A look at the mean nearest-neighbour distance and density of states near the Fermi level of crystals of space group P6_3/mmc

For this comparison I took 10 crystals of space group P6_3/mmc and calculated their mean nearest-neighbour distance and density of states near the Fermi level with revPBE, using VASP. The mean atomic mass is not a result of the calculations. I read it off the formula.

| crystal | mean nearest-neighbour distance (Å) | mean atomic mass (u) | DOS within 0.2 eV of the Fermi level (states/eV per atom) |
|---|---|---|---|
| Zr2InC | 2.5387 | 77 | 0.286 |
| Pt2Si3 | 2.4845 | 95 | 0.309 |
| Zr2TlC | 2.5454 | 100 | 0.310 |
| Zr2AlC | 2.4976 | 55 | 0.330 |
| Zr2SnC | 2.5260 | 78 | 0.407 |
| CaPb2 | 3.3741 | 151 | 0.419 |
| Pt2Ge | 2.6032 | 154 | 0.526 |
| Pd2Ge | 2.6278 | 95 | 0.569 |
| Ni2Ge | 2.4162 | 63 | 0.647 |
| Co2Ge | 2.3877 | 63 | 1.139 |

Co2Ge has the highest density of states near the Fermi level here (1.139 states/eV per atom), while Zr2InC sits at the other end with 0.286 states/eV per atom. I looked for a link between the mean nearest-neighbour distance and the density of states near the Fermi level in these crystals and did not find a clear one. The 4 crystals that contain germanium average 0.720 states/eV per atom in density of states near the Fermi level. The remaining ones average 0.343 states/eV per atom. I find Ni2Ge and Co2Ge close in mean nearest-neighbour distance (2.4162 Å and 2.3877 Å) but well apart in density of states near the Fermi level (0.647 states/eV per atom and 1.139 states/eV per atom). Here only one element changes, going down a group, and the density of states near the Fermi level drops at each step: Ni2Ge 0.647 states/eV per atom, Pd2Ge 0.569 states/eV per atom, Pt2Ge 0.526 states/eV per atom.